### Calculated bulk modulus and minimum optical phonon frequency for crystals that contain lead

Below are bulk modulus and minimum optical phonon frequency for 7 crystals that contain lead. They come from calculations with HSE06, carried out in the unnamed code.

```json
[
  {"crystal": "PtPb2 (fluorite)", "bulk modulus (GPa)": 79.6, "min. optical phonon at Γ (cm⁻¹)": 94},
  {"crystal": "V6SnPb (Pm-3)", "bulk modulus (GPa)": 181.5, "min. optical phonon at Γ (cm⁻¹)": 78},
  {"crystal": "FeCo2Pb (Heusler)", "bulk modulus (GPa)": 105.1, "min. optical phonon at Γ (cm⁻¹)": 124},
  {"crystal": "AuPb (NiAs type)", "bulk modulus (GPa)": 66.5, "min. optical phonon at Γ (cm⁻¹)": 57},
  {"crystal": "SrPbO3 (cubic perovskite)", "bulk modulus (GPa)": 134.3, "min. optical phonon at Γ (cm⁻¹)": -92},
  {"crystal": "CaPbO3 (R-3)", "bulk modulus (GPa)": 119.9, "min. optical phonon at Γ (cm⁻¹)": 105},
  {"crystal": "ZrPb2 (Cmcm)", "bulk modulus (GPa)": 79.8, "min. optical phonon at Γ (cm⁻¹)": 44}
]
```

FeCo2Pb has the highest minimum optical phonon frequency here, at 124 cm⁻¹, and SrPbO3 the lowest, at -92 cm⁻¹. Across these crystals, the minimum optical phonon frequency does not follow the bulk modulus in any obvious way. In the phonon table, a negative frequency stands for an imaginary one. An imaginary frequency means that the structure is not stable in this form.